Table of lattice parameter a, formation energy and band gap for crystals of space group P2_1 that contain selenium

Below are 8 crystals of space group P2_1 that contain selenium with their lattice parameter a, formation energy and band gap. The values come from r2SCAN calculations in VASP.

| crystal | a (Å) | formation energy (eV/atom) | band gap (eV) |
|---|---|---|---|
| AlInAg2Se4 | 8.37 | -0.548 | 0.0 |
| ZnCd3Se4 | 7.38 | -0.769 | 1.2 |
| MgCd2Se2S | 7.32 | -1.018 | 2.0 |
| Pd2Bi2TeSe | 6.62 | -0.368 | 0.0 |
| Pd2Sb2TeSe | 6.50 | -0.405 | 0.0 |
| HfTiSe4 | 6.30 | -1.246 | 0.3 |
| RhIrSb2Se2 | 6.23 | -0.602 | 1.0 |
| Rb2B2SeS5 | 5.84 | -0.835 | 2.4 |

Where the band gap is larger, the formation energy is mostly lower. The tendency does not hold for ZnCd3Se4 and HfTiSe4. Although ZnCd3Se4 has the larger band gap of the two (1.2 eV, 0.3 eV), its formation energy of -0.769 eV/atom is higher than the -1.246 eV/atom of HfTiSe4.